**Crystals of three elements: calculated shear modulus, c-axis phonon-limited resistivity at 300 K and basal-plane Drude plasma energy**

For 8 crystals of three elements, we calculated the shear modulus, c-axis phonon-limited resistivity at 300 K and basal-plane Drude plasma energy with PBEsol, using the unnamed plane-wave code. The results are given below.

| crystal | shear modulus (GPa) | c-axis phonon-limited resistivity at 300 K (μΩ cm) | basal-plane Drude plasma energy (eV) |
|---|---|---|---|
| Hf2GaC (R-3m) | 97.42 | 41.8 | 5.11 |
| In2Ni2Au (P3m1) | 43.60 | 19.5 | 6.25 |
| TaCuIr2 (P4/mmm) | 130.68 | 13.4 | 3.70 |
| In2CuAg (P-3m1) | 12.78 | 10.9 | 8.74 |
| ZrVB2 (P4/mmm) | 113.08 | 9.7 | 5.78 |
| Al3NiCu2 (P-3m1) | 62.63 | 7.6 | 6.71 |
| InCuAg2 (I-4m2) | 25.15 | 6.0 | 8.77 |
| Ni3CuSn2 (P6/mmm) | 51.67 | 3.8 | 3.18 |

Values of the shear modulus lie between 12.78 GPa, for In2CuAg, and 130.68 GPa, for TaCuIr2. A higher basal-plane Drude plasma energy is, in most cases, accompanied by a lower shear modulus. ZrVB2 departs from this trend. Its basal-plane Drude plasma energy is higher than that of Ni3CuSn2 (5.78 eV against 3.18 eV), yet its shear modulus is higher (113.08 GPa against 51.67 GPa). The 3 crystals that contain indium have a mean shear modulus of 27.18 GPa, compared with 91.10 GPa for the others.